For 18 crystals of space group Amm2, I give the formation energy, density and mean nearest-neighbour distance below. These are calculated values, obtained with HSE06 as implemented in the unnamed code. The mean atomic mass needs no calculation. It is fixed by the formula.

```
crystal     mean atomic mass (u)  formation energy (eV/atom)  density (g/cm³)  mean nearest-neighbour distance (Å)
Ta5V3N8                     73.1                       -1.20            12.43                                 2.13
BaSrZn2O4                   52.5                       -2.11             5.93                                 2.15
ZrNbW2N2                    96.6                       -0.56            12.05                                 2.07
V2Co4Si3Ge                  49.5                       -0.18             6.37                                 2.31
TiNbAl4                     41.5                       -0.46             4.36                                 2.70
AlWSe3S                     80.0                       -0.41             6.11                                 2.38
W2SiGe3                    102.3                       -0.03            11.68                                 2.64
Hf3Nb3B4                    85.7                       -0.61            10.53                                 2.25
Ta5Nb3N8                    81.0                       -1.23            12.83                                 2.19
Y3BiSe2O4                   69.8                       -2.68             6.54                                 2.42
W2Si3Ge                     87.4                       -0.24            10.56                                 2.60
Ti3Ag5                      85.4                        0.11             8.14                                 2.84
In3Ag5                     110.5                       -0.06             9.38                                 2.94
Al3CoNiCu                   43.7                       -0.25             5.85                                 2.38
SrNb6O16                    39.2                       -2.81             5.09                                 1.95
AlWSeS3                     64.3                       -0.50             5.41                                 2.33
Ta2WMoN4                    87.2                       -0.72            14.04                                 2.18
V3Rh5                       83.4                       -0.46            10.51                                 2.60
```

The mean nearest-neighbour distance is largest for In3Ag5 and smallest for SrNb6O16, at 2.94 Å and 1.95 Å respectively. Crystals with a larger mean nearest-neighbour distance mostly have a higher formation energy as well, though not in every case. Compare Y3BiSe2O4 with ZrNbW2N2: Y3BiSe2O4 has the larger mean nearest-neighbour distance (2.42 Å versus 2.07 Å), but a formation energy (-2.68 eV/atom) that is lower than that of ZrNbW2N2 (-0.56 eV/atom). I find another exception in TiNbAl4 and V2Co4Si3Ge: TiNbAl4 has the larger mean nearest-neighbour distance of the two (2.70 Å versus 2.31 Å) and still shows a lower formation energy (-0.46 eV/atom versus -0.18 eV/atom). The mean nearest-neighbour distance hardly differs between BaSrZn2O4 (2.15 Å) and Ta2WMoN4 (2.18 Å), while the formation energy does, at -2.11 eV/atom against -0.72 eV/atom.